For 6 cadmium-doped crystals that contain arsenic we calculated the density of states near the Fermi level and distance to the site's neighbours with PBE, running VASP, and the results are summarised below.

| crystal | crystal structure | defect | DOS within 0.4 eV of the Fermi level (states/eV per atom) | mean distance to neighbours (Å) |
|---|---|---|---|---|
| Al2Ga2AsN3 | P3m1 | Cd-doped, cell of 32 atoms | 0.1 | 2.23 |
| LiAg2AsO4 | I-42m | Cd-doped, cell of 32 atoms | 0.1 | 2.32 |
| GaInAsN | R3m | Cd-doped, cell of 28 atoms | 0.1 | 2.38 |
| Ga3Sb2As | P3m1 | Cd-doped, cell of 24 atoms | 0.1 | 2.73 |
| AlIn2Sb2As | P3m1 | Cd-doped, cell of 24 atoms | 0.2 | 2.76 |
| NaFeAs | P4/nmm | Cd-doped, cell of 24 atoms | 0.7 | 3.04 |

The density of states near the Fermi level generally follows the distance to the site's neighbours: where one is larger, the other is usually higher.